Crystals of four elements: density, formation energy and mean nearest-neighbour distance

We begin with a table of 10 crystals of four elements and their density, formation energy and mean nearest-neighbour distance. The values come from calculations with PBE, carried out in VASP 6.6.1. The column with the mean atomic mass is not calculated. Its values follow from the formula of each crystal.

```
crystal,density (g/cm³),formation energy (eV/atom),mean atomic mass (u),mean nearest-neighbour distance (Å)
Al2GaIn2Sb5 (Cm),4.913,-0.1401,96.21,2.73
RbFeNiAs2 (I-4m2),5.504,-0.3616,69.97,2.57
TaPb2AsS6 (C2/m),6.204,-0.4375,86.26,2.56
NbV2MoSe8 (Pmmm),5.838,-0.4777,76.88,2.48
Sc3CuAu2Si3 (Amm2),7.364,-0.7357,75.18,2.58
Ti3Pd3Si2Ge (P-62m),7.114,-0.7608,65.74,2.53
SrLi2Ta2Se7 (I4/mmm),5.907,-0.8888,84.68,2.63
LiOsPb2O6 (Fm-3m),9.236,-1.2130,70.76,2.10
NaLiFe4O6 (P-3m1),4.763,-1.2837,29.11,2.11
Zr2SiSnO8 (I-4m2),5.096,-2.6994,38.10,1.86
```

There is a tendency in the table for the formation energy to be higher where the mean nearest-neighbour distance is larger. The tendency is not without exceptions. Compare SrLi2Ta2Se7 with TaPb2AsS6: the mean nearest-neighbour distance of SrLi2Ta2Se7, 2.63 Å, is larger than the 2.56 Å of TaPb2AsS6, and yet the formation energy of SrLi2Ta2Se7, -0.8888 eV/atom, is lower than that of TaPb2AsS6, -0.4375 eV/atom. The mean nearest-neighbour distance of Al2GaIn2Sb5, 2.73 Å, is the largest in the table, while that of Zr2SiSnO8, 1.86 Å, is the smallest.